Ionisation energy, band gap and electron affinity of films with (11-20) faces

For each of 13 films with (11-20) faces, the table gives the ionisation energy, band gap and electron affinity as calculated with PBEsol in GPAW 26.7.0. The geometries used were relaxed with PBE in advance.

```
crystal          crystal structure                     film  ionisation energy (eV)  band gap (eV)  electron affinity (eV)
GaAlP2(11-20)                  R3m                    5.8 Å                     5.6           0.48                    5.12
LiNbS3(11-20)                  R3c                    6.3 Å                     6.1           1.11                    5.01
BP(11-20)                 wurtzite                   11.2 Å                     5.5           0.86                    4.59
Cd2AsBr(11-20)                P3m1                    6.7 Å                     5.3           1.10                    4.21
GaBSb2(11-20)                  R3m                    8.1 Å                     4.6           0.37                    4.20
AlGaInP3(11-20)               P3m1                    8.0 Å                     5.4           1.39                    4.05
GaAlSb2(11-20)                P3m1                    4.4 Å                     5.3           1.43                    3.84
Ga3Sb2As(11-20)               P3m1                    4.3 Å                     4.9           1.16                    3.72
GaAlN2(11-20)                    –   8 Å, Ga at the surface                     5.8           2.06                    3.69
GaInSbP(11-20)                 R3m                    4.3 Å                     5.2           1.58                    3.57
Al5Ga2N7(11-20)                  –  11 Å, Ga at the surface                     6.1           2.59                    3.51
Zn2CdTe3(11-20)               P3m1                    4.5 Å                     5.4           2.35                    3.10
NaBiF4(11-20)                 R-3m                    8.2 Å                     6.7           4.26                    2.40
```

Values of band gap range from 0.37 eV for GaBSb2(11-20) to 4.26 eV for NaBiF4(11-20). Where the band gap is larger, the electron affinity is mostly smaller. Compare LiNbS3(11-20) with GaBSb2(11-20): the band gap is 1.11 eV against 0.37 eV, so larger for LiNbS3(11-20), while the electron affinity of LiNbS3(11-20) is larger, 5.01 eV against 4.20 eV.